**Band gap, lattice parameter a, maximum zone-centre phonon frequency without LO shift and minimum optical phonon frequency of crystals of space group Pmn2_1 that contain antimony**

Calculations with r2SCAN in the unnamed plane-wave code gave the band gap, lattice parameter a, maximum zone-centre phonon frequency without LO shift and minimum optical phonon frequency listed here for 6 crystals of space group Pmn2_1 that contain antimony.

| crystal | band gap (eV) | a (Å) | max. phonon at Γ, no LO shift (cm⁻¹) | min. optical phonon at Γ (cm⁻¹) |
|---|---|---|---|---|
| Al2SbAs | 1.2 | 4.192 | 367.6 | 67 |
| Ga2SbAs | 0.3 | 4.179 | 257.2 | 56 |
| FeSbI | 0.6 | 3.857 | 255.9 | 97 |
| InAlSb2 | 0.8 | 4.486 | 306.0 | 33 |
| GaAlSb2 | 0.8 | 4.339 | 317.7 | 46 |
| In2SbAs | 0.0 | 4.479 | 211.5 | 40 |

The largest lattice parameter a in the table belongs to InAlSb2, at 4.486 Å, and the smallest to FeSbI, at 3.857 Å. Where the lattice parameter a is larger, the minimum optical phonon frequency is mostly lower.

Compare Al2SbAs and Ga2SbAs: the lattice parameter a is 4.192 Å for Al2SbAs and 4.179 Å for Ga2SbAs, while the minimum optical phonon frequency is 67 cm⁻¹ and 56 cm⁻¹. So the crystal with the larger lattice parameter a here has the higher minimum optical phonon frequency. Replacing one element with the next of its group changes the lattice parameter a without a steady direction: Al2SbAs 4.192 Å, Ga2SbAs 4.179 Å, In2SbAs 4.479 Å.